Gold vacancies: calculated outward shift of the neighbours and density of states near the Fermi level

This table holds calculated values, not measured ones: the outward shift of the neighbours and density of states near the Fermi level of 10 gold vacancies, obtained with PBEsol in the unnamed plane-wave code.

```json
[
  {"crystal": "CrAu7", "crystal structure": "Fm-3m", "defect": "Au vacancy (next to 12 Au), cell of 31 atoms", "mean outward shift of neighbours (Å)": -0.06, "DOS within 0.4 eV of the Fermi level (states/eV per atom)": 0.36},
  {"crystal": "Tl2Au", "crystal structure": "I4/mcm", "defect": "Au vacancy, cell of 23 atoms", "mean outward shift of neighbours (Å)": -0.08, "DOS within 0.4 eV of the Fermi level (states/eV per atom)": 0.44},
  {"crystal": "Ba3Zn2Au2P4", "crystal structure": "P-3m1", "defect": "Au vacancy, cell of 32 atoms", "mean outward shift of neighbours (Å)": 0.01, "DOS within 0.4 eV of the Fermi level (states/eV per atom)": 0.13},
  {"crystal": "CoAu5Sn6", "crystal structure": "P-3m1", "defect": "Au vacancy (site 3 of 3), cell of 35 atoms", "mean outward shift of neighbours (Å)": -0.11, "DOS within 0.4 eV of the Fermi level (states/eV per atom)": 0.46},
  {"crystal": "AuO", "crystal structure": "C2/c", "defect": "Au vacancy (next to 2 O), cell of 31 atoms", "mean outward shift of neighbours (Å)": 0.02, "DOS within 0.4 eV of the Fermi level (states/eV per atom)": 0.19},
  {"crystal": "CuAu5Sn6", "crystal structure": "P-3m1", "defect": "Au vacancy (site 2 of 3), cell of 35 atoms", "mean outward shift of neighbours (Å)": -0.12, "DOS within 0.4 eV of the Fermi level (states/eV per atom)": 0.35},
  {"crystal": "CaAu5", "crystal structure": "F-43m", "defect": "Au vacancy (16-fold site), cell of 23 atoms", "mean outward shift of neighbours (Å)": 0.00, "DOS within 0.4 eV of the Fermi level (states/eV per atom)": 0.30},
  {"crystal": "AuPt7", "crystal structure": "Fm-3m", "defect": "Au vacancy, cell of 31 atoms", "mean outward shift of neighbours (Å)": -0.08, "DOS within 0.4 eV of the Fermi level (states/eV per atom)": 1.25},
  {"crystal": "K2AuBr4", "crystal structure": "P4/mmm", "defect": "Au vacancy, cell of 27 atoms", "mean outward shift of neighbours (Å)": 0.39, "DOS within 0.4 eV of the Fermi level (states/eV per atom)": 0.23},
  {"crystal": "ThAu", "crystal structure": "Cmcm", "defect": "Au vacancy, +1.5% biaxial strain in the (001) plane, cell of 23 atoms", "mean outward shift of neighbours (Å)": -0.08, "DOS within 0.4 eV of the Fermi level (states/eV per atom)": 1.08}
]
```

Of all the crystals here, the Au vacancy in K2AuBr4 has the largest outward shift of the neighbours (0.39 Å), while the Au vacancy in CuAu5Sn6 has the smallest (-0.12 Å). As a tendency, the outward shift of the neighbours falls as the density of states near the Fermi level rises in this table. Compare the Au vacancy in AuPt7 with the Au vacancy in CuAu5Sn6. Although the Au vacancy in AuPt7 has the higher density of states near the Fermi level, 1.25 states/eV per atom against 0.35 states/eV per atom, its outward shift of the neighbours of -0.08 Å is larger than that of the Au vacancy in CuAu5Sn6, -0.12 Å.